**Survey of maximum shift of a host atom and gap between filled and empty levels across point defects in crystals that contain tantalum**

Listed below are 6 point defects in crystals that contain tantalum together with their maximum shift of a host atom and gap between filled and empty levels, each obtained from a PBEsol calculation in Quantum ESPRESSO.

```
crystal    crystal structure                                                                        defect  max. shift of a host atom (Å)  gap between filled and empty levels (eV)
La2TaNbO8                 P2                                     O vacancy (site 4 of 4), cell of 23 atoms                          0.284                                      0.66
Sr2TaAlO6              Fm-3m                                                  Sr vacancy, cell of 39 atoms                          0.071                                      0.00
ScTaPb2O6               Amm2                                                  Pb vacancy, cell of 29 atoms                          0.647                                      0.67
LaYTa2O8                  C2                                             Cu interstitial, cell of 25 atoms                          0.171                                      0.02
TaNbAs2                 Imm2  Ta-on-Nb antisite, −2.4% biaxial strain in the (001) plane, cell of 36 atoms                          0.006                                      0.00
LiTaO3                   R3c                                                  Li vacancy, cell of 39 atoms                          0.135                                      0.00
```

The gap between filled and empty levels and the maximum shift of a host atom broadly rise together: entries whose gap between filled and empty levels is larger mostly have a maximum shift of a host atom that is larger too. The O vacancy in La2TaNbO8 and the Pb vacancy in ScTaPb2O6 are practically level in gap between filled and empty levels, with 0.66 eV and 0.67 eV, yet their maximum shift of a host atom differs clearly, being 0.284 Å for the former and 0.647 Å for the latter.